## Formation energy and mean nearest-neighbour distance for a set of crystals of space group Pmmm

Here we collect calculated formation energy and mean nearest-neighbour distance for 12 crystals of space group Pmmm. The calculations used r2SCAN and were run in the unnamed plane-wave code.

| crystal | formation energy (eV/atom) | mean nearest-neighbour distance (Å) |
|---|---|---|
| Ti4CN3 | −1.747 | 2.12 |
| Ti2Pb2N3F3 | −1.625 | 2.16 |
| TiTa3C4 | −0.864 | 2.20 |
| Hf2Pb2N3F3 | −1.736 | 2.25 |
| ZnCd3O4 | −1.276 | 2.25 |
| Zr2Pb2N3F3 | −1.710 | 2.27 |
| Ta2SiGe | −0.125 | 2.61 |
| PtRu3 | 0.051 | 2.63 |
| ZnAlCuSb2 | 0.253 | 2.68 |
| HfPdWSi | −0.278 | 2.72 |
| Cu2AuPd6Sn3 | −0.352 | 2.77 |
| Sn3Pb3Te5S | −0.373 | 3.14 |

ZnAlCuSb2 has the highest formation energy in the table (0.253 eV/atom), and Ti4CN3 the lowest (−1.747 eV/atom). The formation energy and the mean nearest-neighbour distance tend to go together in this table: a higher formation energy usually comes with a larger mean nearest-neighbour distance. The trend does not hold for PtRu3 and Sn3Pb3Te5S. The formation energy is 0.051 eV/atom for PtRu3 and −0.373 eV/atom for Sn3Pb3Te5S, while the mean nearest-neighbour distance is 2.63 Å and 3.14 Å respectively, so the mean nearest-neighbour distance of PtRu3 is smaller. Averaged over the 4 crystals that contain nitrogen, the formation energy is −1.704 eV/atom. For the remaining crystals the mean is −0.370 eV/atom. For Ti2Pb2N3F3 −1.625 eV/atom, Zr2Pb2N3F3 −1.710 eV/atom, Hf2Pb2N3F3 −1.736 eV/atom, where one element moves down its group and the rest is unchanged, the formation energy decreases with each step. Calculations of this kind do not tell us whether all of these crystals can actually be made, and some of them exist only on paper.